# Point defects in crystals that contain oxygen: maximum atomic spin moment and gap between filled and empty levels

Below are maximum atomic spin moment and gap between filled and empty levels for 15 point defects in crystals that contain oxygen. The values come from PBE0@PBE calculations run in GPAW. Geometries were taken from PBEsol relaxations done before these calculations.

| crystal | crystal structure | defect | max. spin moment of an atom (μB) | gap between filled and empty levels (eV) |
|---|---|---|---|---|
| Mg2ZnO3 | C2/m | Au-doped, cell of 36 atoms | 0.472 | 2.52 |
| Ta2O5 | Cmmm | Mo-doped, cell of 28 atoms | 0.763 | 2.34 |
| Mg3Zn2O5 | C2/m | Ag-doped, cell of 30 atoms | 0.398 | 2.15 |
| AlGaO3 | Cm | 8.33% N | 0.293 | 3.54 |
| PbSO3 | P2_1/m | Ga-doped, cell of 30 atoms | 0.349 | 2.48 |
| YTaO4 | P2/c | W-doped, cell of 24 atoms | 0.661 | 2.26 |
| Al2O3 | R-3c | Ge-doped, cell of 40 atoms | 0.276 | 2.03 |
| SiO2 | P3_221 | H interstitial, cell of 28 atoms | 0.258 | 2.86 |
| ZrHfO4 | P-4m2 | Hf vacancy, cell of 23 atoms | 0.409 | 2.11 |
| CaCO3 | R-3c | Li interstitial, cell of 41 atoms | 0.198 | 3.59 |
| ZrO2 | Pnma | Zr vacancy, cell of 23 atoms | 0.513 | 2.68 |
| GeO2 | P3_121 | H-doped, cell of 27 atoms | 0.163 | 2.06 |
| SnSiO4 | C222_1 | 6.25% Cl | 0.251 | 2.19 |
| SrSb2O6 | P-31m | Sb vacancy, cell of 26 atoms | 0.414 | 2.34 |
| HfO2 | P4_2/nmc | Hf vacancy, cell of 23 atoms | 0.403 | 2.09 |

- 0.763 μB for Mo-doped Ta2O5 is the largest maximum atomic spin moment listed. The smallest is 0.163 μB, for H-doped GeO2.
- No clear link between gap between filled and empty levels and maximum atomic spin moment appears here.
- Compare H-doped GeO2 (gap between filled and empty levels 2.06 eV, maximum atomic spin moment 0.163 μB) with the Hf vacancy in HfO2 (gap between filled and empty levels 2.09 eV, maximum atomic spin moment 0.403 μB). Close in the first, clearly apart in the second.